Crystals that contain aluminium: volume per atom, density of states near the Fermi level, Fermi velocity and density

Below are the volume per atom, density of states near the Fermi level, Fermi velocity and density of 10 crystals that contain aluminium. All values were calculated with PBEsol using Quantum ESPRESSO.

| crystal | structure | volume per atom (Å³) | DOS within 0.2 eV of the Fermi level (states/eV per atom) | mean Fermi velocity (×10⁵ m/s) | density (g/cm³) |
|---|---|---|---|---|---|
| AlNiRu2 | Heusler | 12.58 | 1.1 | 2.767 | 9.496 |
| ZnAlAu | half-Heusler | 17.87 | 0.3 | 12.076 | 8.960 |
| AlGaNiRu | P4mm | 12.61 | 0.3 | 5.286 | 8.446 |
| Al2Ir | P4/mmm | 16.84 | 0.3 | 8.420 | 8.091 |
| TiTaAl2 | Cmmm | 16.00 | 0.6 | 4.445 | 7.335 |
| AlMoN2 | P3m1 | 11.05 | 0.7 | 2.392 | 5.673 |
| Li2AlRh | F-43m | 13.06 | 0.3 | 7.895 | 4.569 |
| Li2AlRu | F-43m | 13.04 | 0.4 | 5.759 | 4.517 |
| Ti2AlN | R3m | 12.87 | 0.5 | 3.478 | 4.410 |
| YAl | CsCl type | 22.64 | 0.4 | 5.423 | 4.251 |

As a rough rule here, the larger the volume per atom, the higher the Fermi velocity. Compare TiTaAl2 with Li2AlRu. The volume per atom is larger for TiTaAl2 (16.00 Å³ against 13.04 Å³), but the Fermi velocity of TiTaAl2 is lower (4.445 ×10⁵ m/s against 5.759 ×10⁵ m/s). Averaged over the 3 crystals that contain ruthenium, the volume per atom is 12.74 Å³. The other crystals average 15.76 Å³.